**Results for crystals of space group Cmcm: maximum atomic spin moment and band gap on the k-point mesh**

Listed here are the maximum atomic spin moment and band gap on the k-point mesh of 8 crystals of space group Cmcm, as obtained from r2SCAN calculations run in VASP. All structures come from a preceding relaxation carried out with PBE+U. Zero stands for any gap under 0.1 eV. Mind that the mean atomic mass is not calculated here. It is fixed by the chemical formula.

| crystal | max. spin moment of an atom (μB) | gap on the k-point mesh (eV) | mean atomic mass (u) |
|---|---|---|---|
| CsHfCoF7 | 2.8 | 1.63 | 50 |
| RbHfCoF7 | 2.8 | 1.68 | 46 |
| TiMnTlF7 | 4.6 | 1.85 | 44 |
| CsNaCrO3 | 2.0 | 0.22 | 43 |
| KHfCoF7 | 2.8 | 1.72 | 41 |
| CsKMnF6 | 2.8 | 3.25 | 38 |
| Rb2VOF5 | 0.0 | 3.07 | 37 |
| BaVSi2O7 | 1.1 | 1.86 | 32 |

The largest band gap on the k-point mesh in the table belongs to CsKMnF6, at 3.25 eV. The smallest belongs to CsNaCrO3, at 0.22 eV. In most cases, the crystals with a higher mean atomic mass are those with a smaller band gap on the k-point mesh. One exception is RbHfCoF7. Its mean atomic mass is higher than that of CsNaCrO3 (46 u against 43 u), and still its band gap on the k-point mesh, at 1.68 eV, is larger than that of CsNaCrO3, at 0.22 eV. The series KHfCoF7 1.72 eV, RbHfCoF7 1.68 eV, CsHfCoF7 1.63 eV replaces one element by the next heavier member of its group each time. The band gap on the k-point mesh drops with every replacement.